Point defects in crystals that contain selenium: maximum gap near the Fermi level, change in volume per atom and substitution energy

Calculations with r2SCAN+D3(BJ)-ATM, performed in the unnamed code, provide the maximum gap near the Fermi level, change in volume per atom and substitution energy of the 17 point defects in crystals that contain selenium tabulated below.

| crystal | crystal structure | defect | max. gap near the Fermi level (eV) | change in volume (%) | substitution energy (eV) |
|---|---|---|---|---|---|
| ZrTiSe2S2 | P3m1 | Br-doped, cell of 24 atoms | 0.316 | 1.66 | -0.203 |
| Zn5Cd2Se2S5 | R3m | Sb-doped, cell of 42 atoms | 0.679 | 1.63 | 3.349 |
| GaCuSe2 | I-42d | Hg-doped, cell of 32 atoms | 0.588 | 1.43 | 1.501 |
| AlAgSeS | R3m | Sb-doped, +3% biaxial strain in the (0001) plane, cell of 28 atoms | 0.309 | 1.14 | 1.171 |
| Cd3SeS2 | Cm | Te-doped, cell of 36 atoms | 1.279 | 1.14 | 0.614 |
| Mo2Te3Se | P3m1 | Br-doped, cell of 24 atoms | 0.563 | 0.85 | 0.840 |
| ZnCu2SiSe4 | I-4 | Au-doped, cell of 32 atoms | 0.992 | 0.79 | 1.958 |
| Ga4GeSb2Se | I-42m | Bi-doped, cell of 40 atoms | 0.296 | 0.52 | 0.553 |
| Ba3In2SeO5 | P4/mmm | P-doped, cell of 44 atoms | 0.248 | 0.16 | 3.251 |
| CuAgHgSiSe4 | I-4 | Cd-doped, cell of 32 atoms | 0.277 | -0.15 | -0.940 |
| Al4Se3S | P3m1 | Ge-doped, cell of 32 atoms | 1.163 | -0.34 | 2.059 |
| Li2CdGeSe4 | I-42m | Zn-doped, cell of 40 atoms | 1.901 | -1.22 | -0.011 |
| Sb2TeSe2 | R3m | Si-doped, cell of 35 atoms | 0.465 | -1.27 | 2.212 |
| MoSeS | R3m | P-doped, −3% biaxial strain in the (0001) plane, cell of 36 atoms | 0.967 | -1.56 | 2.096 |
| In5AgSe4S4 | P-42m | Al-doped, cell of 28 atoms | 0.677 | -1.66 | -0.918 |
| Zn3Ga2Se6 | R3 | B-doped, cell of 33 atoms | 1.552 | -2.18 | 3.402 |
| In4SeS3 | Pm | N-doped, cell of 32 atoms | 1.225 | -4.54 | 3.123 |

Of all crystals listed, B-doped Zn3Ga2Se6 shows the highest substitution energy (3.402 eV). At the other end of the range stands Cd-doped CuAgHgSiSe4, with -0.940 eV. Within this set, the substitution energy shows no evident dependence on the maximum gap near the Fermi level. A similar maximum gap near the Fermi level does not imply a similar substitution energy. For Sb-doped Zn5Cd2Se2S5 and Al-doped In5AgSe4S4, the maximum gap near the Fermi level is 0.679 eV and 0.677 eV, respectively, while the substitution energy is 3.349 eV and -0.918 eV. For the rest of the table the mean substitution energy is 1.767 eV, whereas for the 3 crystals that contain silver it is -0.229 eV.

Only neutral defects are treated, and the pure elements serve as the reservoir for exchanged atoms.